### Data brief on crystals of four elements: mean nearest-neighbour distance, minimum direct gap and formation energy

For 12 crystals of four elements, I give the mean nearest-neighbour distance, minimum direct gap and formation energy below. These are calculated values, obtained with WC as implemented in GPAW.

```
crystal            mean nearest-neighbour distance (Å)  minimum direct gap (eV)  formation energy (eV/atom)
Li2NbVO6 (R3)                                    1.842                     2.70                     -2.4667
Li2NbBiO6 (R3)                                   1.979                     1.79                     -1.9394
NaCNO (R3m)                                      1.511                     4.71                     -0.9512
Cd2Ge2AsP3 (C2)                                  2.402                     0.48                     -0.0884
AlGaB2P4 (P-42m)                                 2.111                     0.58                     -0.2263
ScAlGa2N4 (P3m1)                                 1.959                     2.44                     -1.0113
BaSrTi2O6 (Fm-3m)                                2.135                     1.81                     -3.2071
YGa2InO6 (R3)                                    2.049                     2.56                     -2.2091
Y2GaInN4 (P-42m)                                 2.098                     0.44                     -0.7981
Ga4Sb2AsP (I-4)                                  2.465                     0.41                     -0.2200
Mg3HgSe2S2 (P3m1)                                2.500                     1.11                     -1.0309
Al4Sb2AsP (I-4)                                  2.467                     1.14                     -0.3149
```

Crystals with a larger mean nearest-neighbour distance mostly have a smaller minimum direct gap, though not in every case. I note an exception in Al4Sb2AsP and Y2GaInN4. The mean nearest-neighbour distance is 2.467 Å for Al4Sb2AsP and 2.098 Å for Y2GaInN4, and the minimum direct gap is 1.14 eV and 0.44 eV, so the minimum direct gap of Al4Sb2AsP is larger.

Likewise, Mg3HgSe2S2 and Cd2Ge2AsP3 do not follow the pattern. The larger mean nearest-neighbour distance belongs to Mg3HgSe2S2 (2.500 Å vs. 2.402 Å for Cd2Ge2AsP3), while the minimum direct gap of Mg3HgSe2S2, 1.11 eV, is larger than that of Cd2Ge2AsP3, 0.48 eV. The crystals that contain oxygen, 5 in number, average 2.71 eV in minimum direct gap, while the rest average 0.94 eV.